We calculated the mean nearest-neighbour distance and density of 6 crystals of space group Ia-3 with CHGNet 0.3.0, using the chgnet package. The results are collected in the table. The mean atomic mass in the table was taken from the formula, not calculated.

```
crystal  mean atomic mass (u)  mean nearest-neighbour distance (Å)  density (g/cm³)
Gd2O3                   72.50                               2.3039            7.503
Si                      28.09                               2.2835            2.474
In2O3                   55.53                               2.1688            6.766
Sc2O3                   27.58                               2.1024            3.764
Ga2O3                   37.49                               1.9634            5.988
C                       12.01                               1.4430            3.571
```

In most cases, the crystals with the higher density also showed the higher mean atomic mass. Comparing Sc2O3 with Si gave an exception. Sc2O3 had a higher density, 3.764 g/cm³ against 2.474 g/cm³, and still a mean atomic mass that was lower, 27.58 u against 28.09 u.

Although the atoms of Si were heavier, it was the less dense of the two, because they took up more room: 18.851 Å³ per atom against 12.167 Å³ for Sc2O3. The density was highest for Gd2O3 (7.503 g/cm³) and lowest for Si (2.474 g/cm³).